Table of shear modulus and volume per atom for crystals of space group C2/m

Calculations with PET-OMAD-S, performed in UPET, provide the shear modulus and volume per atom of the 10 crystals of space group C2/m shown below.

```
crystal     shear modulus (GPa)  volume per atom (Å³)
YScN2                       132                12.758
Ti4Fe2O                      92                12.703
Sc3B2N5                      66                 9.864
TiO2                         62                11.794
Na2LiRh3O6                   61                10.339
Ru3Sb4                       51                19.453
Cd2PdPt                      46                16.817
CdSn5S6                      21                23.016
BaGe2Pb                      16                27.429
Cu2AgSn2                     14                17.535
```

- The highest shear modulus belongs to YScN2 (132 GPa), the lowest to Cu2AgSn2 (14 GPa).
- As a rule, though with some exceptions, the shear modulus is lower for crystals whose volume per atom is larger.
- Compared with Na2LiRh3O6, YScN2 has a larger volume per atom (12.758 Å³ versus 10.339 Å³) but a higher shear modulus (132 GPa versus 61 GPa), contrary to the general pattern.